**Computed distance to the site's neighbours and maximum gap near the Fermi level for tellurium-doped crystals**

Using the unnamed code with r2SCAN, I obtained the distance to the site's neighbours and maximum gap near the Fermi level of 11 tellurium-doped crystals, listed in the table below.

| crystal | crystal structure | defect | mean distance to neighbours (Å) | max. gap near the Fermi level (eV) |
|---|---|---|---|---|
| SiO2 | I-42d | Te-doped, cell of 24 atoms | 1.9566 | 4.5 |
| MgPSe3 | – | Te-doped, sheet, cell of 40 atoms | 2.4182 | 2.4 |
| GeSe2 | I-42d | Te-doped, cell of 48 atoms | 2.5651 | 1.8 |
| SbS2 | – | Te-doped, sheet, cell of 30 atoms | 2.7606 | 1.6 |
| SiC | zinc blende | Te-doped, cell of 32 atoms | 2.0875 | 1.6 |
| Hf3N4 | I-43d | Te-doped, cell of 56 atoms | 2.3967 | 1.4 |
| Cd2As3I | C2/c | Te-doped, cell of 36 atoms | 2.8643 | 1.1 |
| Hg2SiGeP4 | I-4 | Te-doped, cell of 40 atoms | 2.7761 | 0.8 |
| ScZrAgSe4 | Imma | Te-doped, cell of 56 atoms | 2.8452 | 0.5 |
| ZnSb | Pbca | Te-doped, cell of 32 atoms | 2.8569 | 0.3 |
| In3AgP2Se2 | P-4m2 | Te-doped, cell of 32 atoms | 2.8769 | 0.2 |

I obtain the largest distance to the site's neighbours for Te-doped In3AgP2Se2, with 2.8769 Å, and the smallest for Te-doped SiO2, with 1.9566 Å. Crystals with a larger maximum gap near the Fermi level tend to have a smaller distance to the site's neighbours, although the trend is not without exceptions. This does not hold for Te-doped MgPSe3 and Te-doped SiC. Although the maximum gap near the Fermi level of Te-doped MgPSe3 is larger (2.4 eV compared with 1.6 eV), its distance to the site's neighbours of 2.4182 Å is larger than the 2.0875 Å of Te-doped SiC. Of the crystals in the table, 3 contain silicon. Their mean distance to the site's neighbours is 2.2734 Å, while that of the others is 2.6980 Å.